Calculated change in volume per atom and maximum gap near the Fermi level for point defects in crystals that contain oxygen

For 9 point defects in crystals that contain oxygen, the change in volume per atom and maximum gap near the Fermi level given below were calculated with HSE06 using the unnamed plane-wave code.

| crystal | crystal structure | defect | change in volume (%) | max. gap near the Fermi level (eV) |
|---|---|---|---|---|
| NbGaO4 | C2/m | 25% Zn | 2.0 | 3.47 |
| LiTaO3 | R3c | V-doped, cell of 70 atoms | -0.6 | 4.46 |
| InGaZnO4 | R3m | Pt-doped, cell of 28 atoms | 1.6 | 1.25 |
| ZrO2 | P4_2/nmc | Ba-doped, cell of 48 atoms | 3.7 | 5.45 |
| In2O3 | R-3c | 25% Li | 0.7 | 1.45 |
| GaAgO2 | Pna2_1 | P-doped, cell of 32 atoms | 2.6 | 0.95 |
| KNbO3 | Amm2 | Ba-doped, cell of 30 atoms | -1.5 | 2.95 |
| LaTaO4 | Cmc2_1 | 6.25% Se | 5.3 | 3.53 |
| Ta2O5 | Pmmn | 12.5% Sb | -0.5 | 3.80 |

Among these crystals, P-doped GaAgO2 has the smallest maximum gap near the Fermi level, 0.95 eV, while that of Ba-doped ZrO2 is largest, 5.45 eV. The maximum gap near the Fermi level and the change in volume per atom vary here without a clear connection.